Calculated values of band gaps for crystals of space group P-6m2

For 8 crystals of space group P-6m2, the band gaps were calculated with HSE06@PBE using GPAW 26.7.0. The results are tabulated below. Before these calculations, the structures were relaxed with r2SCAN+rVV10. Unlike the other columns, the mean atomic mass came from the formula rather than from the calculations.

```
crystal  band gap (eV)  mean atomic mass (u)
WMoTe4           1.163                131.70
WMoSe4           1.358                 99.28
WMoS4            1.447                 68.01
Ga2SeS           2.000                 62.62
GaN              2.589                 41.87
AlN              3.037                 20.49
SiC              2.615                 20.05
AlBN2            3.809                 16.45
```

The band gap was largest for AlBN2, with 3.809 eV, and smallest for WMoTe4, with 1.163 eV. Where the band gap was larger, the mean atomic mass was usually lower. Against this, AlN had a larger band gap than SiC (3.037 eV and 2.615 eV), while its mean atomic mass was higher (20.49 u and 20.05 u). For the 3 entries that contain molybdenum, the mean band gap came to 1.323 eV. For the others it came to 2.810 eV.